# Films with (110) faces: ionisation energy and band gap

For 9 films with (110) faces, the ionisation energy and band gap were calculated with PBE using GPAW, and the results are collected below.

```json
[
  {"crystal": "C(110)", "crystal structure": "diamond", "film": "6.3 Å, H-capped", "ionisation energy (eV)": 3.3, "band gap (eV)": 2.27},
  {"crystal": "In2BiSb(110)", "crystal structure": "–", "film": "9 Å, Bi at the surface", "ionisation energy (eV)": 4.0, "band gap (eV)": 0.59},
  {"crystal": "Ga2BiSb(110)", "crystal structure": "I-42d", "film": "8.9 Å", "ionisation energy (eV)": 4.3, "band gap (eV)": 0.32},
  {"crystal": "Si2GeC(110)", "crystal structure": "Pmc2_1", "film": "15.1 Å", "ionisation energy (eV)": 4.9, "band gap (eV)": 0.65},
  {"crystal": "CsTlICl(110)", "crystal structure": "P4mm", "film": "14.1 Å", "ionisation energy (eV)": 5.0, "band gap (eV)": 3.01},
  {"crystal": "CsTlBrCl(110)", "crystal structure": "P4mm", "film": "10.3 Å", "ionisation energy (eV)": 5.2, "band gap (eV)": 3.15},
  {"crystal": "LiBiI4(110)", "crystal structure": "Imma", "film": "6.3 Å", "ionisation energy (eV)": 6.3, "band gap (eV)": 2.25},
  {"crystal": "Na2BrF(110)", "crystal structure": "P4/mmm", "film": "8.4 Å", "ionisation energy (eV)": 6.5, "band gap (eV)": 4.41},
  {"crystal": "ZrTiO4(110)", "crystal structure": "Pmc2_1", "film": "3.6 Å", "ionisation energy (eV)": 7.4, "band gap (eV)": 3.68}
]
```

Crystals with a larger band gap mostly have a higher ionisation energy as well. C(110) does not fit this tendency. Its band gap is larger than that of Ga2BiSb(110) (2.27 eV against 0.32 eV), yet its ionisation energy is lower (3.3 eV against 4.3 eV). The same break in the trend shows up for CsTlICl(110) and LiBiI4(110). Although CsTlICl(110) has the larger band gap of the two (3.01 eV versus 2.25 eV), its ionisation energy (5.0 eV) is lower than that of LiBiI4(110) (6.3 eV). With a band gap of 2.27 eV, C(110) is very close to LiBiI4(110) at 2.25 eV. In ionisation energy, however, the two are well apart, at 3.3 eV and 6.3 eV.